Data set: effective electron mass and band gap of crystals of four elements

What follows is a table of effective electron mass and band gap for 13 crystals of four elements, computed with SIESTA at the AM05 level.

<table>
<tr><th>crystal</th><th>structure</th><th>electron mass (mₑ)</th><th>band gap (eV)</th></tr>
<tr><td>SiGeSn2O8</td><td>Pmmm</td><td>0.18</td><td>0.5</td></tr>
<tr><td>Mg3Hg3Se5S</td><td>Cm</td><td>0.06</td><td>0.5</td></tr>
<tr><td>ZnBe3SeO3</td><td>Pm</td><td>0.35</td><td>0.7</td></tr>
<tr><td>Ti2GeSnO8</td><td>Pmmm</td><td>0.42</td><td>1.1</td></tr>
<tr><td>Rb2S3N2O3</td><td>Pm</td><td>1.25</td><td>1.1</td></tr>
<tr><td>Mg4ZnHgO6</td><td>P-3m1</td><td>0.37</td><td>1.3</td></tr>
<tr><td>Li2BiAsO6</td><td>R3</td><td>0.48</td><td>1.3</td></tr>
<tr><td>Sr2HfPbO6</td><td>I4/m</td><td>0.38</td><td>2.0</td></tr>
<tr><td>ZrSi2GeO8</td><td>Cmm2</td><td>0.43</td><td>2.1</td></tr>
<tr><td>SiGe2SnO8</td><td>P3m1</td><td>0.39</td><td>2.2</td></tr>
<tr><td>KNaSeO4</td><td>P-3m1</td><td>0.58</td><td>3.1</td></tr>
<tr><td>Ca2NbBiO6</td><td>Amm2</td><td>0.95</td><td>3.1</td></tr>
<tr><td>Mg2TiSiO6</td><td>Cm</td><td>1.68</td><td>3.6</td></tr>
</table>

A larger band gap mostly goes together with a larger effective electron mass in this set, with some exceptions. Set against Rb2S3N2O3, SiGe2SnO8 breaks the pattern: with 2.2 eV its band gap is larger than the 1.1 eV of Rb2S3N2O3, but with 0.39 mₑ its effective electron mass is smaller than the 1.25 mₑ of Rb2S3N2O3.